Each row of the table is one of 19 bromine-doped crystals. The maximum gap near the Fermi level and change in volume per atom are given for each. The calculations used r2SCAN+D3(BJ) and were run in the unnamed plane-wave code.

\begin{tabular}{lrrrr}
\hline
crystal & crystal structure & defect & max. gap near the Fermi level (eV) & change in volume (\%) \\
\hline
BeCl2 & Ibam & Br-doped, cell of 30 atoms & 6.78 & 1.355 \\
GaIn3TeSe3 & P3m1 & Br-doped, cell of 32 atoms & 0.64 & -0.759 \\
As2Te3 & R-3m & Br-doped, cell of 35 atoms & 0.30 & 0.343 \\
ZrSeS & C2/m & Br-doped, cell of 36 atoms & 1.01 & 0.618 \\
WMoS4 & P-3m1 & Br-doped, cell of 48 atoms & 0.68 & 0.441 \\
Sc2S3 & Fddd & Br-doped, cell of 40 atoms & 1.36 & 0.168 \\
CaCl2 & R-3m & Br-doped, cell of 48 atoms & 5.66 & 0.621 \\
Ga3In3Te4Se2 & Cm & Br-doped, cell of 36 atoms & 0.87 & -1.092 \\
ZrTiSe2S2 & P3m1 & Br-doped, cell of 24 atoms & 0.30 & 1.619 \\
CuCSN & R3m & Br-doped, cell of 32 atoms & 1.22 & 3.725 \\
SiS2 & CdI2 type & Br-doped, cell of 54 atoms & 1.66 & 1.209 \\
Zn2In2S5 & R3m & Br-doped, cell of 36 atoms & 0.45 & 2.416 \\
Zn2TeSe & P2 & Br-doped, cell of 24 atoms & 1.24 & 2.467 \\
Pt2Sn3S10 & C2/m & Br-doped, cell of 45 atoms & 1.44 & 0.801 \\
Sn2SeS3 & R-3m & Br-doped, cell of 24 atoms & 1.10 & 0.430 \\
BiI & C2/m & Br-doped, cell of 24 atoms & 1.03 & -0.985 \\
Bi2Sb2Te5S & Pm & Br-doped, cell of 40 atoms & 0.62 & 0.979 \\
AlCuSe2 & I-42d & Br-doped, cell of 32 atoms & 0.93 & 1.523 \\
WMoSe2S2 & P3m1 & Br-doped, cell of 36 atoms & 0.45 & 0.776 \\
\hline
\end{tabular}

In this table, knowing the maximum gap near the Fermi level of a crystal tells you little about its change in volume per atom. The two are not clearly linked.